Computed electron affinity, minimum direct gap and ionisation energy for a set of films with (110) faces

The table lists the electron affinity, minimum direct gap and ionisation energy of 9 films with (110) faces, calculated with PBE+D3(BJ) in Quantum ESPRESSO. The structures used here are those obtained by relaxation with PBEsol.

```
crystal,crystal structure,film,electron affinity (eV),minimum direct gap (eV),ionisation energy (eV)
SrCaSbI(110),P4/mmm,13.2 Å,3.16,0.36,3.5
AgCl(110),–,"10 Å, Ag at the surface",4.52,1.00,5.4
CdTe(110),zinc blende,11.4 Å,3.82,1.36,5.2
CdSe(110),zinc blende,6.4 Å,4.07,1.49,5.6
BAs(110),zinc blende,6.8 Å,4.80,1.60,5.2
BaS(110),rock salt,11.2 Å,2.07,1.64,3.7
RbH(110),rock salt,10.5 Å,0.95,2.38,3.2
CsI(110),rock salt,10.8 Å,1.59,3.57,5.2
RbCl(110),CsCl type,16.5 Å,1.12,4.35,5.5
```

RbCl(110) shows the largest minimum direct gap of the set, 4.35 eV, and SrCaSbI(110) the smallest, 0.36 eV. A larger minimum direct gap generally goes with a smaller electron affinity. The trend does not hold for BAs(110) against SrCaSbI(110). Although BAs(110) has a larger minimum direct gap, 1.60 eV compared with 0.36 eV, its electron affinity of 4.80 eV is larger than the 3.16 eV of SrCaSbI(110).